### Minimum direct gap and effective electron mass of crystals of space group Amm2 that contain oxygen

Using GPAW 26.7.0 with PBE, minimum direct gap and effective electron mass were calculated for 10 crystals of space group Amm2 that contain oxygen. The table gives the results. Structures used here were first relaxed at the PBEsol level. Mean atomic masses come from the formulas, not from the calculations.

| crystal | mean atomic mass (u) | minimum direct gap (eV) | electron mass (mₑ) |
|---|---|---|---|
| BaCaHf2O6 | 63 | 3.96 | 0.630 |
| BaHf2PbO6 | 80 | 3.93 | 0.913 |
| BaZr2PbO6 | 62 | 3.83 | 0.636 |
| BaCaZr2O6 | 46 | 3.73 | 0.754 |
| Hf3SnO8 | 65 | 3.16 | 0.539 |
| SrTi2PbO6 | 49 | 2.51 | 0.723 |
| SrCaTi2O6 | 32 | 2.48 | 0.647 |
| SrTi2SnO6 | 40 | 1.92 | 0.798 |
| BaSn2PbO6 | 68 | 1.84 | 0.239 |
| VPb2BiO6 | 77 | 1.22 | 0.754 |

- Between BaSn2PbO6 (0.239 mₑ) and BaHf2PbO6 (0.913 mₑ) lies the whole spread of effective electron mass in this table.
- For these entries, effective electron mass and mean atomic mass appear unrelated.
- Mean effective electron mass: 0.525 mₑ for the 3 crystals that contain tin, 0.722 mₑ for all others.

Whether each crystal can actually be made is not settled by these calculations. Some are only on paper.